Density and mean nearest-neighbour distance for a set of crystals that contain titanium

Below are density and mean nearest-neighbour distance of 18 crystals that contain titanium, calculated with WC using GPAW. Only the mean atomic mass is not calculated. It is fixed by the formula.

```
crystal           structure  density (g/cm³)  mean nearest-neighbour distance (Å)  mean atomic mass (u)
TiCo              CsCl type             6.93                                2.552                 53.40
TiGeO3     cubic perovskite             4.93                                2.081                 33.70
TiGa                 P4/nmm             6.06                                2.814                 58.80
TiSiO4                 Cmmm             4.22                                1.831                 23.32
TiGa                 P4/mmm             6.41                                2.779                 58.80
TiN               rock salt             5.48                                2.108                 30.94
Ti2SnPbO6              P4mm             6.64                                1.968                 51.76
TiCu4Ag               F-43m             8.65                                2.543                 68.32
Ti2CuW               P4/mmm             9.56                                2.682                 85.78
Sr2TiSnO6             Fm-3m             5.78                                2.127                 43.78
TiNiSi         half-Heusler             5.30                                2.393                 44.88
TiO2               P4_2/mnm             4.26                                1.947                 26.62
Ba2ZrTiO6             Fm-3m             6.24                                2.175                 50.97
Ti2CrSi6               C222             4.43                                2.493                 35.14
TiIn2                I4/mmm             7.47                                2.932                 92.50
Sr2ZrTiO6              I4/m             5.35                                2.101                 41.03
PbTiO3                 P4mm             7.98                                1.998                 60.61
TiMoGe4              P4/mmm             7.86                                2.710                 72.39
```

Of all entries, TiIn2 has the largest mean nearest-neighbour distance (2.932 Å) and TiSiO4 the smallest (1.831 Å). Crystals with a larger mean nearest-neighbour distance mostly have a higher mean atomic mass as well. The trend does not hold for Ti2CrSi6 and PbTiO3. Although the mean nearest-neighbour distance of Ti2CrSi6 is larger (2.493 Å versus 1.998 Å), its mean atomic mass is lower (35.14 u versus 60.61 u).